## Calculated volume per atom and band gap for crystals that contain scandium

The volume per atom and band gap given here for 8 crystals that contain scandium were obtained by calculation, using PBEsol as implemented in GPAW 26.7.0.

| crystal | volume per atom (Å³) | band gap (eV) |
|---|---|---|
| ScCoO3 (R-3c) | 9.2 | 0.36 |
| ScAlN2 (Pmmn) | 9.8 | 0.81 |
| YScN2 (C2) | 12.7 | 0.00 |
| ScZrNi3Ru3 (P-4m2) | 13.6 | 0.00 |
| ScRuGe2 (Heusler) | 15.5 | 0.00 |
| ScVGaAs (Pmn2_1) | 16.2 | 0.00 |
| ScTe (P6_3/mmc) | 24.2 | 0.00 |
| NaSc2AgTe3Se (P4/mmm) | 24.3 | 0.00 |

In most cases, a crystal whose volume per atom is larger has a band gap that is smaller, although there are exceptions. Compare ScAlN2 with ScCoO3. Although ScAlN2 has the larger volume per atom (9.8 Å³, against 9.2 Å³ for ScCoO3), its band gap of 0.81 eV is larger than the 0.36 eV of ScCoO3. The volume per atom ranges from 9.2 Å³ for ScCoO3 to 24.3 Å³ for NaSc2AgTe3Se.